### Table of shear modulus and volume per atom for crystals of space group P6_3/mmc

For 8 crystals of space group P6_3/mmc we calculated shear modulus and volume per atom with PBEsol, using Quantum ESPRESSO 7.5, and collected the results in the table.

| crystal | shear modulus (GPa) | volume per atom (Å³) |
|---|---|---|
| BaLiP | 31.1 | 24.755 |
| NaNbSe2 | 42.8 | 19.957 |
| LiNbO2 | 108.8 | 9.408 |
| CaSe | 11.4 | 30.960 |
| LaAl3C3 | 118.7 | 13.300 |
| Na3As | 14.0 | 24.774 |
| CsF | 4.6 | 31.608 |
| InCuO2 | 37.4 | 13.551 |

The shear modulus and the volume per atom tend to move in opposite directions: a higher shear modulus usually comes with a smaller volume per atom. An exception appears with NaNbSe2 (shear modulus 42.8 GPa, volume per atom 19.957 Å³) and InCuO2 (shear modulus 37.4 GPa, volume per atom 13.551 Å³): the crystal with the higher shear modulus, NaNbSe2, has the larger volume per atom.